Work function and density of states near the Fermi level were calculated for 6 films that contain antimony with rev-vdW-DF2 in VASP and are collected below. Structures relaxed beforehand with PBEsol.

| crystal | crystal structure | film | work function (eV) | DOS within 0.2 eV of the Fermi level (states/eV per atom) |
|---|---|---|---|---|
| TiGaSb(100) | Fdd2 | 7.9 Å | 4.346 | 0.847 |
| Th2SbAs(001) | – | 13 Å, As at the surface | 3.384 | 0.821 |
| Th2BiSb(001) | – | 13 Å, Bi at the surface | 3.933 | 0.764 |
| ThSb(001) | – | 13 Å, Sb at the surface | 3.799 | 0.793 |
| Th2SnSb(001) | – | 13 Å, Sn at the surface | 4.115 | 0.736 |
| YSb(110) | rock salt | 13.0 Å | 4.178 | 0.262 |

Range of work function: from 3.384 eV for Th2SbAs(001) to 4.346 eV for TiGaSb(100). Density of states near the Fermi level and work function show no consistent trend here.